Worked example: density of states near the Fermi level and lattice parameter a of crystals of space group R-3m that contain arsenic

In this exercise we work with 13 crystals of space group R-3m that contain arsenic, whose density of states near the Fermi level and lattice parameter a were computed at the r2SCAN level in the unnamed plane-wave code. Keep in mind that the mean atomic mass follows from the formula alone.

<table>
<tr><th>crystal</th><th>DOS within 0.2 eV of the Fermi level (states/eV per atom)</th><th>mean atomic mass (u)</th><th>a (Å)</th></tr>
<tr><td>Hg2AsBr</td><td>0.31</td><td>139</td><td>4.13</td></tr>
<tr><td>BaHfAs2</td><td>0.13</td><td>116</td><td>4.08</td></tr>
<tr><td>HgAsSe2</td><td>0.44</td><td>108</td><td>3.97</td></tr>
<tr><td>CsCd4As3</td><td>0.03</td><td>101</td><td>4.52</td></tr>
<tr><td>KCd4As3</td><td>0.03</td><td>89</td><td>4.50</td></tr>
<tr><td>NaCd4As3</td><td>0.02</td><td>87</td><td>4.47</td></tr>
<tr><td>GaInAs2</td><td>0.53</td><td>84</td><td>3.89</td></tr>
<tr><td>MgSn2As2</td><td>0.24</td><td>82</td><td>4.06</td></tr>
<tr><td>Sc2AsTe</td><td>0.47</td><td>73</td><td>3.98</td></tr>
<tr><td>MgGa2As2</td><td>0.07</td><td>63</td><td>3.89</td></tr>
<tr><td>Sc2AsSe</td><td>0.41</td><td>61</td><td>3.86</td></tr>
<tr><td>Ti2AsC</td><td>0.59</td><td>46</td><td>3.24</td></tr>
<tr><td>Al2AsP</td><td>0.29</td><td>40</td><td>3.62</td></tr>
</table>

The density of states near the Fermi level ranges from 0.02 states/eV per atom for NaCd4As3 up to 0.59 states/eV per atom for Ti2AsC. Density of states near the Fermi level and lattice parameter a tend to move in opposite directions here, a higher density of states near the Fermi level mostly coming with a smaller lattice parameter a. Against the tendency, Hg2AsBr combines a higher density of states near the Fermi level than MgGa2As2 (0.31 states/eV per atom against 0.07 states/eV per atom) with a lattice parameter a that is larger (4.13 Å against 3.89 Å).